## Computed maximum shift of a host atom, maximum atomic spin moment, outward shift of the neighbours and defect formation energy for point defects in crystals that contain antimony

This table gives calculated maximum shift of a host atom, maximum atomic spin moment, outward shift of the neighbours and defect formation energy for 8 point defects in crystals that contain antimony. The calculations used PBEsol and were run in VASP 6.6.1.

| crystal | crystal structure | defect | max. shift of a host atom (Å) | max. spin moment of an atom (μB) | mean outward shift of neighbours (Å) | defect formation energy (eV) |
|---|---|---|---|---|---|---|
| GaIn2SbP2 | P3m1 | In vacancy (next to 1 P and 3 Sb), cell of 23 atoms | 0.559 | 0.08 | -0.5 | 1.0 |
| Ga5Sb2AsP2 | Cm | Ga-on-Sb antisite (site 2 of 2), cell of 30 atoms | 0.216 | 0.00 | -0.2 | 1.1 |
| Zr3Fe4Sb2 | P-62m | Zr-on-Fe antisite (9-fold site), cell of 27 atoms | 0.311 | 0.77 | 0.2 | 1.9 |
| NaSbTeSe | R3m | Sb-on-Na antisite, cell of 28 atoms | 0.174 | 0.00 | -0.1 | 2.3 |
| Al3SbAs2 | I-4m2 | Al-on-Sb antisite, cell of 30 atoms | 0.156 | 0.14 | -0.1 | 2.5 |
| Mn2BiSbO6 | R3 | Sb-on-Mn antisite (site 2 of 2), cell of 30 atoms | 0.294 | 4.18 | 0.0 | 2.7 |
| BSb | zinc blende | Sb vacancy, cell of 31 atoms | 0.131 | 0.09 | 0.1 | 6.2 |
| Na3SbO3 | I-43m | Sb vacancy, cell of 27 atoms | 0.264 | 0.58 | 0.3 | 8.1 |

Crystals with a higher defect formation energy generally have a larger outward shift of the neighbours as well. Compared with the Zr-on-Fe antisite in Zr3Fe4Sb2, the Al-on-Sb antisite in Al3SbAs2 has a higher defect formation energy (2.5 eV versus 1.9 eV) but a smaller outward shift of the neighbours (-0.1 Å versus 0.2 Å), contrary to the general pattern.